Computed maximum shift of a host atom and outward shift of the neighbours for tin vacancies

I calculated the maximum shift of a host atom and outward shift of the neighbours of 9 tin vacancies with r2SCAN, running VASP, and set out the values in the table below.

| crystal | crystal structure | defect | max. shift of a host atom (Å) | mean outward shift of neighbours (Å) |
|---|---|---|---|---|
| Si3Ge3Sn2 | Pm | Sn vacancy (site 1 of 2), cell of 31 atoms | 1.188 | −0.48 |
| SiSnC2 | P-4m2 | Sn vacancy, cell of 31 atoms | 0.203 | 0.03 |
| InNi3Sn2 | P6/mmm | Sn vacancy, cell of 35 atoms | 0.253 | 0.04 |
| Si6GeSn | R3m | Sn vacancy, cell of 31 atoms | 0.311 | −0.24 |
| Si7Sn | P-43m | Sn vacancy, cell of 31 atoms | 0.238 | −0.24 |
| SiSn | Imm2 | Sn vacancy (site 1 of 3), cell of 29 atoms | 2.583 | −0.80 |
| Si4Ge5Sn3 | P3m1 | Sn vacancy (next to 3 Ge and 1 Si), cell of 35 atoms | 2.582 | −0.74 |
| Sr2SnS4 | Ama2 | Sn vacancy, cell of 27 atoms | 2.684 | −0.61 |
| Zn2Sn3O8 | P6_3mc | Sn vacancy, cell of 25 atoms | 0.580 | 0.11 |

By and large, outward shift of the neighbours and maximum shift of a host atom run against each other in this table. Consider the Sn vacancy in Zn2Sn3O8 and the Sn vacancy in Si7Sn. The outward shift of the neighbours is 0.11 Å for the Sn vacancy in Zn2Sn3O8 and −0.24 Å for the Sn vacancy in Si7Sn, so the Sn vacancy in Zn2Sn3O8 has the larger outward shift of the neighbours. Its maximum shift of a host atom, however, is larger: 0.580 Å, as against 0.238 Å. The largest maximum shift of a host atom in the table belongs to the Sn vacancy in Sr2SnS4 and the smallest to the Sn vacancy in SiSnC2.